The table below lists the band gaps I have calculated so far for 8 crystals that contain aluminium, using mBJ in VASP 6.6.1. I did not relax the structures in this step. They come from an earlier relaxation with r2SCAN. The mean atomic mass column is taken from the formulas and not from any of the runs.

| crystal | structure | mean atomic mass (u) | band gap (eV) |
|---|---|---|---|
| Al2SiO5 | Pnma | 20 | 7.27 |
| LaLuYAlO6 | R3 | 53 | 4.57 |
| NaMgAlS3 | C2/c | 28 | 3.44 |
| ZrAl2PbO6 | I-42m | 45 | 2.48 |
| Al3InSe6 | Cm | 67 | 1.44 |
| Al3GaPN3 | Cm | 28 | 1.24 |
| Al2CuAgO4 | P-6m2 | 36 | 1.02 |
| Al4SbP3 | R3m | 40 | 0.70 |

In this table, the mean atomic mass and the band gap show no clear connection.